The calculations covered 9 nitrogen vacancies. They were done in VASP with r2SCAN. The table records the density of states near the Fermi level and maximum shift of a host atom for each.

| crystal | crystal structure | defect | DOS within 0.4 eV of the Fermi level (states/eV per atom) | max. shift of a host atom (Å) |
|---|---|---|---|---|
| Al3Ga3PN5 | P3m1 | N vacancy (site 5 of 5), cell of 35 atoms | 0.135 | 0.1 |
| Zr6CN5 | P-3m1 | N vacancy (site 2 of 3), cell of 35 atoms | 0.308 | 0.1 |
| Ti4CN3 | Cmmm | N vacancy (site 2 of 2), cell of 31 atoms | 0.351 | 0.1 |
| HfN | NiAs type | N vacancy, cell of 35 atoms | 0.249 | 0.1 |
| MgHf3N4 | Pm-3m | N vacancy (next to 6 Hf), cell of 31 atoms | 0.179 | 0.0 |
| TiMoN2 | Pmm2 | N vacancy (next to 4 Mo and 2 Ti), cell of 31 atoms | 0.258 | 0.0 |
| Hf4CN3 | Cmmm | N vacancy (site 1 of 2), cell of 31 atoms | 0.249 | 0.0 |
| TaWN2 | Pmm2 | N vacancy (next to 4 Ta and 2 W), cell of 31 atoms | 0.325 | 0.0 |
| TaNb3N4 | Cm | N vacancy (next to 4 Nb and 2 Ta), cell of 23 atoms | 0.249 | 0.0 |

We looked for a link between density of states near the Fermi level and maximum shift of a host atom. The table showed none that was clear. The 3 crystals that contain carbon had a mean density of states near the Fermi level of 0.303 states/eV per atom. The others averaged 0.233 states/eV per atom. Of all the crystals, the N vacancy in Ti4CN3 reached the highest density of states near the Fermi level: 0.351 states/eV per atom. The N vacancy in Al3Ga3PN5 had the lowest density of states near the Fermi level: 0.135 states/eV per atom.